Table of bulk modulus, lattice parameter a and Poisson's ratio for crystals of space group Pm-3m

This table contains 8 crystals of space group Pm-3m. For each, the bulk modulus, lattice parameter a and Poisson's ratio were calculated with BEEF-vdW in VASP 6.6.1.

| crystal | bulk modulus (GPa) | a (Å) | Poisson's ratio |
|---|---|---|---|
| TiCr3N4 | 232.6 | 4.193 | 0.2162 |
| Ti4C3N | 257.0 | 4.313 | 0.1968 |
| Ta3VC4 | 314.3 | 4.420 | 0.2313 |
| MgHf3N4 | 244.3 | 4.503 | 0.2053 |
| Hf3CdN4 | 233.2 | 4.597 | 0.2516 |
| Y3AlO | 85.0 | 4.736 | 0.2520 |
| Y3InO | 80.8 | 4.799 | 0.2598 |
| Pt4Se3S | 119.3 | 5.280 | 0.3811 |

As a tendency, the crystals with the higher Poisson's ratios also have the larger lattice parameters a. TiCr3N4 and Ti4C3N depart from this tendency. The Poisson's ratio of TiCr3N4 is higher (0.2162 against 0.1968), but its lattice parameter a is smaller (4.193 Å against 4.313 Å). Averaged over the 4 crystals that contain nitrogen, the Poisson's ratio is 0.2175. For the remaining crystals it is 0.2811.